**The formation energy and volume per atom of crystals of two elements**

This table gives calculated values of the formation energy and volume per atom for 11 crystals of two elements, with every calculation done in CP2K at the LDA level.

```
crystal     structure  formation energy (eV/atom)  volume per atom (Å³)
Bi2O3        P4_2/mcm                      -1.097                  16.5
K2Te     antifluorite                      -1.055                  42.0
Si5C            I-4m2                       0.242                  15.9
MnAs        rock salt                      -0.055                  15.9
NiSn             Pnma                      -0.114                  15.8
SiC         rock salt                       0.463                   8.0
La5Si3         I4/mcm                      -0.602                  26.5
Cu2C     antifluorite                       0.936                   9.7
LaCu2          P6/mmm                      -0.168                  19.5
CdCl2            R-3m                      -1.255                  23.4
HgO            I4/mmm                      -0.366                  13.8
```

The two ends of the range of formation energy are Cu2C, with the highest formation energy of 0.936 eV/atom, and CdCl2, with the lowest formation energy of -1.255 eV/atom. Crystals with a larger volume per atom tend to have a lower formation energy, although this is a general tendency and not a strict rule. Not all crystals fit this pattern, as the case of Si5C and HgO shows: the volume per atom of Si5C is larger (15.9 Å³ against 13.8 Å³), while its formation energy is higher (0.242 eV/atom against -0.366 eV/atom). Among the 3 crystals that contain carbon, the formation energy averages 0.547 eV/atom, whereas the other crystals average -0.589 eV/atom.

Compared with measurements, LDA usually predicts slightly smaller volumes and hence slightly higher densities.